Calculated volume per atom, formation energy and maximum atomic spin moment of crystals of space group Pnma

This page gives calculated volume per atom, formation energy and maximum atomic spin moment for 13 crystals of space group Pnma. The calculations were done in VASP 6.6.1 at the PBE+U level. Unlike the other columns, the mean atomic mass needs no calculation beyond the formula.

| crystal | volume per atom (Å³) | formation energy (eV/atom) | mean atomic mass (u) | max. spin moment of an atom (μB) |
|---|---|---|---|---|
| LiGdSiO4 | 12.7 | -3.37 | 36.61 | 6.84 |
| YCrO3 | 11.4 | -3.22 | 37.78 | 2.88 |
| CsVOF4 | 18.9 | -2.97 | 39.41 | 0.00 |
| CaCrGeO4 | 13.9 | -2.51 | 32.67 | 3.75 |
| NaCr2O4 | 10.3 | -2.19 | 27.28 | 2.88 |
| FeAgF3 | 13.6 | -2.03 | 44.14 | 3.77 |
| RbFeGeO4 | 18.6 | -1.99 | 39.71 | 4.23 |
| GaCo2O3F | 11.9 | -1.77 | 36.37 | 2.75 |
| VTlAgO4 | 17.1 | -1.54 | 61.03 | 0.00 |
| InTlFeO3 | 17.7 | -1.36 | 70.51 | 4.24 |
| NaMnCuO2 | 13.5 | -1.20 | 34.69 | 4.17 |
| CoIO4 | 14.2 | -0.94 | 41.64 | 2.92 |
| FeCuAgO2 | 13.4 | -0.86 | 51.85 | 3.96 |

Sorting by formation energy does not bring the maximum atomic spin moment into any recognisable order.

Keep in mind that these calculations say nothing about whether every crystal here can be made. Some are known only on paper.